The following table holds the density and elastic constant C13 of 13 crystals that contain boron. All values come from calculations with SevenNet-0 in SevenNet 0.13.0. The protocol does not test whether every crystal here can be made. Some are known only from calculations.

| crystal | structure | density (g/cm³) | C13 (GPa) |
|---|---|---|---|
| RbZn2BBr2O3 | R32 | 3.26 | 15.26 |
| Ca3BPO3 | P6_3/mmc | 2.60 | 27.87 |
| BaAlBO3F2 | P-62c | 4.27 | 33.35 |
| Ba3CaMg2B3O9F3 | R3 | 3.98 | 47.31 |
| Cd3BN3 | P4/mmm | 6.64 | 65.70 |
| GaBP2 | P-4m2 | 3.77 | 88.39 |
| Al4InBN6 | P3m1 | 4.11 | 112.30 |
| ZrHfCu6B | P4mm | 9.07 | 120.57 |
| AlGaB2N4 | P3m1 | 4.27 | 140.43 |
| Ni3B | R-3c | 7.77 | 154.39 |
| Nb4BP2C | P-3m1 | 6.66 | 162.70 |
| ZrHfNi6B | P4mm | 9.37 | 174.76 |
| MoB2 | P6_3/mmc | 7.04 | 217.23 |

The largest value of the elastic constant C13 belongs to MoB2 (217.23 GPa) and the smallest to RbZn2BBr2O3 (15.26 GPa). In most cases a higher density comes with a higher elastic constant C13. A case that does not fit is the comparison of BaAlBO3F2 (density 4.27 g/cm³, elastic constant C13 33.35 GPa) with GaBP2 (density 3.77 g/cm³, elastic constant C13 88.39 GPa), where the higher density is accompanied by a lower elastic constant C13. The mean elastic constant C13 is 30.95 GPa among the 4 crystals that contain oxygen and 137.39 GPa among the others.